# Work function and density of states near the Fermi level in films that contain indium

Calculations with PBE+D3(BJ) in VASP give the work function and density of states near the Fermi level of the 6 films that contain indium shown in the table. All structures are those obtained by prior relaxation with PBE.

```
crystal        crystal structure    film  work function (eV)  DOS within 0.2 eV of the Fermi level (states/eV per atom)
InAu3(100)                  Pmmn   9.6 Å               4.801                                                       0.44
InBP2(11-20)                P3m1   5.5 Å               4.941                                                       0.31
Al2In(10-10)           CdI2 type  10.6 Å               4.046                                                       0.43
LaIn3(111)            Cu3Au type   8.3 Å               3.536                                                       0.96
GaInP2(11-20)               R-3m   7.6 Å               4.848                                                       0.29
LiIn2(0001)            CdI2 type  21.7 Å               4.150                                                       0.41
```

A higher density of states near the Fermi level tends to go with a smaller work function. The tendency does not hold for InAu3(100) and Al2In(10-10): the density of states near the Fermi level of InAu3(100) is higher (0.44 states/eV per atom against 0.43 states/eV per atom), while its work function is larger (4.801 eV against 4.046 eV). LaIn3(111) has the highest density of states near the Fermi level in the table, at 0.96 states/eV per atom, and GaInP2(11-20) the lowest, at 0.29 states/eV per atom.